# A comparison of net spin moment per atom and volume per atom for crystals that contain cobalt

In the following table I have gathered the net spin moment per atom and volume per atom of 6 crystals that contain cobalt, which were obtained from PBEsol calculations carried out in GPAW 26.7.0.

| crystal | structure | net moment per atom (μB) | volume per atom (Å³) |
|---|---|---|---|
| ZnCrFeCo | F-43m | 1.7 | 12.014 |
| GaCo | P6/mmm | 0.3 | 13.842 |
| CoNi | CsCl type | 1.1 | 10.619 |
| Co3Ir | Pmm2 | 1.2 | 11.473 |
| CoCu9Pt2 | P4/mmm | 0.1 | 12.022 |
| InCo3BiS2 | R-3m | 0.1 | 15.617 |

In most cases, the crystals with a larger net spin moment per atom are the ones whose volume per atom is smaller, so the two properties tend to change in opposite directions. ZnCrFeCo does not follow this trend, however: its net spin moment per atom is larger than that of CoNi (1.7 μB against 1.1 μB), yet its volume per atom, 12.014 Å³, is larger than the 10.619 Å³ of CoNi.